### Table of band gap and density for crystals that contain oxygen

Listed here are band gap and density for 13 crystals that contain oxygen. The values were obtained from calculations with OFR2 in VASP. The mean atomic mass was obtained from the formula, not from the calculations. Whether all of these crystals can be made is not shown by calculations of this kind, and some exist only on paper.

\begin{tabular}{lrrrr}
\hline
crystal & structure & band gap (eV) & mean atomic mass (u) & density (g/cm³) \\
\hline
K2O & rutile & 0.6 & 31.40 & 2.066 \\
GeO2 & rutile & 1.7 & 34.88 & 6.150 \\
Ba2ScAl3O8 & P3 & 3.7 & 37.75 & 4.036 \\
NbGaO4 & P2/c & 3.2 & 37.77 & 5.925 \\
Sr2NbAlO6 & Fm-3m & 3.1 & 39.11 & 5.531 \\
Ti3AsO2 & P-3m1 & 0.0 & 41.75 & 5.874 \\
K2TaNbO6 & Imm2 & 2.0 & 44.80 & 5.825 \\
Y2TaNbO8 & P2 & 3.6 & 48.30 & 6.637 \\
Hf2SiGeO8 & I-4m2 & 5.0 & 48.81 & 7.306 \\
GaAgO2 & P6\_3/mmc & 0.7 & 52.40 & 7.294 \\
Ba3CaRu2O9 & P-3m1 & 0.0 & 53.21 & 6.511 \\
BaNbO3 & cubic perovskite & 0.0 & 55.65 & 6.808 \\
Ba2ScTaO6 & Fm-3m & 3.2 & 59.66 & 7.169 \\
\hline
\end{tabular}

- The highest density in the table is found for Hf2SiGeO8 (7.306 g/cm³), the lowest for K2O (2.066 g/cm³).
- In general, the density is higher where the mean atomic mass is higher.
- An exception is seen for Sr2NbAlO6 and GeO2: Sr2NbAlO6 has the higher mean atomic mass of the two (39.11 u against 34.88 u), yet its density is lower (5.531 g/cm³ against 6.150 g/cm³).
- Sr2NbAlO6 is less dense than GeO2 although its atoms are heavier. This is explained by the room they take up: the volume per atom is 11.742 Å³ for Sr2NbAlO6 against 9.417 Å³ for GeO2. Since density is mean atomic mass divided by volume per atom, the larger volume outweighs the heavier atoms.